### Crystals that contain indium: minimum direct gaps

This entry gives minimum direct gaps for 8 crystals that contain indium. The values come from HSEsol calculations in the unnamed plane-wave code. Structures were relaxed with PBE+D3(BJ) before these calculations. Mean atomic mass does not depend on the calculations. The formula fixes it.

```
crystal,structure,mean atomic mass (u),minimum direct gap (eV)
InSb3Se6,R3m,95.39,0.3
NaInBr4,P3m1,76.24,0.4
InSe,R3m,96.90,0.9
Ga3In3TeSe5,Cm,89.67,1.1
Ga3InSe4,P3m1,79.98,1.3
InS,R3m,73.44,1.4
In2O3,Fdd2,55.53,1.9
InCuCl4,P2/m,53.36,2.0
```

There is a tendency here. Crystals with a larger minimum direct gap usually have a lower mean atomic mass. Ga3In3TeSe5 goes against this: its minimum direct gap is larger than that of NaInBr4 (1.1 eV against 0.4 eV), yet its mean atomic mass is higher (89.67 u against 76.24 u). Minimum direct gap ranges from 0.3 eV for InSb3Se6 to 2.0 eV for InCuCl4.